The table lists elastic constant C13 and bulk modulus for 14 crystals of two elements, calculated with optB88-vdW in SIESTA 5.4.2.

```
crystal            C13 (GPa)  bulk modulus (GPa)
MoP (WC type)          143.0                 209
ZrO2 (P4_2/mnm)        140.6                 203
GaF3 (R-3c)             53.0                  63
PtS2 (CdI2 type)        27.6                  49
AlF3 (R-3c)             35.4                  44
TiS2 (P6_3mc)           13.8                  44
GaP (P6_3/mmc)           4.9                  42
ZrS2 (P6_3mc)           12.9                  41
CdTe (wurtzite)         27.3                  39
SnS2 (CdI2 type)        19.6                  38
TaTe4 (P4/mcc)          13.3                  36
HfTe2 (CdI2 type)       15.6                  33
FeCl2 (R-3m)            15.6                  30
CoCl2 (R-3m)            13.2                  30
```

A higher bulk modulus generally goes with a higher elastic constant C13 in this set. An exception: the bulk modulus of GaP is higher than that of FeCl2 (42 GPa against 30 GPa), whereas its elastic constant C13 is lower (4.9 GPa against 15.6 GPa).